**Computed density of states near the Fermi level and defect formation energy of point defects in crystals that contain germanium**

Calculations with LDA in GPAW 26.7.0 yield the density of states near the Fermi level and defect formation energy for 6 point defects in crystals that contain germanium. These values make up the table.

```
crystal	crystal structure	defect	DOS within 0.4 eV of the Fermi level (states/eV per atom)	defect formation energy (eV)
Ge3Sn	P3m1	Ge vacancy (next to 4 Ge), cell of 35 atoms	0.205	1.1
Ti4Co7Ge6	Im-3m	Ti-on-Co antisite (6-fold site), cell of 34 atoms	0.633	1.5
PbGeO3	cubic perovskite	Ge-on-Pb antisite, cell of 40 atoms	0.030	0.7
SiGe10Sn	Pm	Ge vacancy (site 10 of 10), cell of 23 atoms	0.225	1.9
Si3Ge2C	P3m1	Ge vacancy (site 2 of 2), cell of 23 atoms	0.249	1.6
Ge3C	P3m1	Ge vacancy (next to 1 C), cell of 35 atoms	0.167	-0.6
```

The density of states near the Fermi level ranges from 0.030 states/eV per atom for the Ge-on-Pb antisite in PbGeO3 to 0.633 states/eV per atom for the Ti-on-Co antisite in Ti4Co7Ge6. The density of states near the Fermi level broadly follows the defect formation energy. The tendency does not hold for the Ge vacancy in SiGe10Sn and the Ti-on-Co antisite in Ti4Co7Ge6. Although the defect formation energy is higher for the Ge vacancy in SiGe10Sn, at 1.9 eV compared with 1.5 eV, its density of states near the Fermi level of 0.225 states/eV per atom is lower than the 0.633 states/eV per atom of the Ti-on-Co antisite in Ti4Co7Ge6. The defects are taken as neutral. Any atom added or removed is exchanged with its pure element.